Table of net spin moment per atom and mean nearest-neighbour distance for films that contain nickel

This table gives calculated values of the net spin moment per atom and mean nearest-neighbour distance for 13 films that contain nickel. All values come from LDA calculations run in SIESTA.

| crystal | crystal structure | film | net moment per atom (μB) | mean nearest-neighbour distance (Å) |
|---|---|---|---|---|
| Ni3Pt2(100) | – | 8 Å, Pt at the surface | 0.58 | 2.476 |
| HfFe2Ni2W(100) | – | 8 Å, Fe at the surface | 0.52 | 2.475 |
| CoNiPd2(110) | Pmmm | 8.5 Å | 0.80 | 2.463 |
| FeNiPd(010) | Imm2 | 8.8 Å | 1.29 | 2.454 |
| NiPd(11-20) | R-3m | 6.6 Å | 0.53 | 2.452 |
| NiCu2Ag(001) | – | 9 Å, Ni at the surface | 0.00 | 2.445 |
| CoNi2(0001) | CdI2 type | 12.0 Å | 0.96 | 2.392 |
| Co3Ni2(0001) | – | 10 Å, Ni at the surface | 1.20 | 2.382 |
| MnNiSb(110) | half-Heusler | 4.1 Å | 1.33 | 2.366 |
| FeNi(100) | Pmmn | 7.5 Å | 1.62 | 2.357 |
| NiCu(11-20) | – | 7 Å, Cu at the surface | 0.19 | 2.355 |
| CoNi(110) | P4/mmm | 6.9 Å | 1.18 | 2.344 |
| Mg3Ni2O5(110) | – | 7 Å, Ni at the surface | 0.38 | 2.005 |

- Of all crystals in the table, Ni3Pt2(100) has the largest mean nearest-neighbour distance (2.476 Å), and Mg3Ni2O5(110) has the smallest mean nearest-neighbour distance (2.005 Å).
- If you sort the crystals by mean nearest-neighbour distance, the net spin moment per atom column shows no clear pattern.
- A close mean nearest-neighbour distance does not mean a close net spin moment per atom. For NiCu(11-20), the mean nearest-neighbour distance is 2.355 Å and the net spin moment per atom 0.19 μB, for CoNi(110) the mean nearest-neighbour distance is 2.344 Å and the net spin moment per atom 1.18 μB.